Below you will find 16 crystals of space group P-6m2 that contain nitrogen. Their volume per atom and density of states near the Fermi level were calculated with r2SCAN, and the unnamed code was the program used. Only the mean atomic mass is not calculated here. It is simply derived from the formula of each crystal.

| crystal | volume per atom (Å³) | mean atomic mass (u) | DOS within 0.2 eV of the Fermi level (states/eV per atom) |
|---|---|---|---|
| Zr4AlSiN2 | 15.93 | 56.0 | 0.4 |
| SrTiN2 | 15.80 | 40.9 | 0.2 |
| Ti4AlSiN2 | 12.65 | 34.3 | 0.4 |
| Zr2HfTaN4 | 11.52 | 74.7 | 0.4 |
| Zr3MoN4 | 11.49 | 53.2 | 0.5 |
| Nb4MoC2N3 | 10.88 | 53.4 | 0.3 |
| ZrNb2MoN4 | 10.79 | 53.6 | 0.4 |
| TaWCN | 10.68 | 97.7 | 0.2 |
| ZrMo3N4 | 10.51 | 54.4 | 0.4 |
| NbMo3N4 | 10.20 | 54.6 | 0.3 |
| ZrTi3N4 | 10.13 | 36.4 | 0.3 |
| RuMo3N4 | 10.08 | 55.6 | 0.5 |
| HfTi3N4 | 10.04 | 47.3 | 0.3 |
| Ti2W3N5 | 9.96 | 71.7 | 0.3 |
| VWN2 | 9.40 | 65.7 | 0.5 |
| VRuN2 | 9.17 | 45.0 | 0.7 |

Within this table, knowing the volume per atom of a crystal does not help to predict its density of states near the Fermi level in any clear way. Compare RuMo3N4 and HfTi3N4: their volume per atom is nearly the same (10.08 Å³ and 10.04 Å³), but their density of states near the Fermi level differs clearly (0.5 states/eV per atom and 0.3 states/eV per atom).